### Gap between filled and empty levels and defect formation energy of selenium vacancies in crystals that contain selenium

To get a feel for how such data can be read, we start from a table of 15 selenium vacancies in crystals that contain selenium. Their gap between filled and empty levels and defect formation energy were calculated with PBEsol in VASP.

```
crystal,crystal structure,defect,gap between filled and empty levels (eV),defect formation energy (eV)
HfSe2,–,"Se vacancy, sheet, cell of 35 atoms",0.00,0.97
Ge2Sb2Se5,–,"Se vacancy (next to 3 Ge and 3 Sb), sheet, cell of 35 atoms",0.00,2.04
TaNbWSe4S2,–,"Se vacancy (site 2 of 4), sheet, cell of 26 atoms",0.00,2.78
Pb4TeSe3,R-3m,"Se vacancy (site 2 of 2), cell of 31 atoms",0.00,2.26
CdCu2SnSe4,I-42m,"Se vacancy, cell of 31 atoms",0.00,1.65
Cd6TeSe5,P3m1,"Se vacancy (site 2 of 5), cell of 35 atoms",0.08,2.60
RuSe2,Pa-3,"Se vacancy, cell of 23 atoms",0.15,3.97
Ge3TeSeS,Cm,"Se vacancy, cell of 23 atoms",0.23,2.39
GaInSe2,–,"Se vacancy (next to 3 Ga), sheet, cell of 35 atoms",0.53,3.13
Cd5TeSe2S2,I-4m2,"Se vacancy, cell of 29 atoms",0.78,2.58
Al5Ga3Te4Se4,–,"Se vacancy (site 2 of 3), sheet, cell of 31 atoms",0.82,3.31
ZnCd2SeS2,P3m1,"Se vacancy (site 2 of 2), cell of 35 atoms",0.99,1.99
ZnCdSe2,R3m,"Se vacancy (next to 3 Cd and 1 Zn), +2% biaxial strain in the (0001) plane, cell of 27 atoms",1.28,2.33
Mg2SeS,Cm,"Se vacancy (site 2 of 3), cell of 35 atoms",1.87,3.76
AlHSe2,Pnma,"Se vacancy (3-fold site), cell of 31 atoms",2.15,1.20
```

Sorting the table by gap between filled and empty levels leaves the values of defect formation energy in no recognisable order, so the two appear unrelated in this set.

In this example the defects carry no charge, and their energies are for atoms exchanged with the pure elements.